All 12 point defects in crystals that contain oxygen in the table were calculated in VASP with r2SCAN, and the substitution energy and maximum gap near the Fermi level given are the resulting values.

| crystal | crystal structure | defect | substitution energy (eV) | max. gap near the Fermi level (eV) |
|---|---|---|---|---|
| MgZn2O3 | P3m1 | La-doped, cell of 36 atoms | 0.6 | 1.41 |
| ZrSO | P4/nmm | Lu-doped, cell of 24 atoms | 0.8 | 1.43 |
| AlAgO2 | R-3m | Ga-doped, cell of 28 atoms | 3.2 | 1.77 |
| SnO2 | P4_2/mnm | Ta-doped, cell of 24 atoms | -2.8 | 2.01 |
| PbTiO3 | P4mm | Cd-doped, cell of 40 atoms | 9.3 | 2.34 |
| Na2O | antifluorite | Mg-doped, cell of 48 atoms | -0.3 | 2.47 |
| KNbO3 | Amm2 | Ta-doped, cell of 40 atoms | -0.6 | 2.48 |
| ZnGeO3 | Pnma | Si-doped, cell of 40 atoms | -2.8 | 2.89 |
| GeO2 | Pbcn | Nb-doped, cell of 24 atoms | -2.0 | 2.97 |
| Sr3V2O8 | R-3m | Lu-doped, cell of 26 atoms | 1.0 | 3.49 |
| LuScAl2O6 | P-3m1 | F-doped, cell of 30 atoms | 1.9 | 4.53 |
| Sr2HfSnO6 | I4/m | In-doped, cell of 40 atoms | 2.7 | 4.70 |

We see no consistent pattern between the substitution energy and the maximum gap near the Fermi level among these entries.

All defects are taken as neutral, with energies referred to the pure elements for any atoms added or removed.